This entry lists 7 point defects in crystals that contain sulfur together with their change in volume per atom, maximum gap near the Fermi level and distance to the site's neighbours, which I obtained from PBE+D3(BJ) calculations in GPAW 26.7.0.

```
crystal    crystal structure                      defect  change in volume (%)  max. gap near the Fermi level (eV)  mean distance to neighbours (Å)
Mo2TeSe2S               P3m1                    12.5% Sb                   3.5                                 0.3                           2.8176
Mo4SeS7                   Pm                    14.3% As                   0.0                                 0.4                           2.5386
ZrHfSe2S2              P-3m1  Cl-doped, cell of 24 atoms                  −1.0                                 0.4                           2.6461
WMo3S8                  Pmm2   I-doped, cell of 24 atoms                   3.5                                 0.4                           2.7883
WMoTe2S2               P-6m2  Al-doped, cell of 24 atoms                   0.1                                 0.5                           2.4403
MoS2                P6_3/mmc                    6.25% As                  −0.5                                 0.5                           2.5253
WSeS                   P-6m2  Sb-doped, cell of 36 atoms                   1.4                                 0.6                           2.7427
```

Crystals with a larger change in volume per atom mostly have a larger distance to the site's neighbours as well, though not without exceptions. Al-doped WMoTe2S2 does not fit this: its change in volume per atom is larger than that of Cl-doped ZrHfSe2S2 (0.1 % against −1.0 %), yet its distance to the site's neighbours is smaller (2.4403 Å against 2.6461 Å).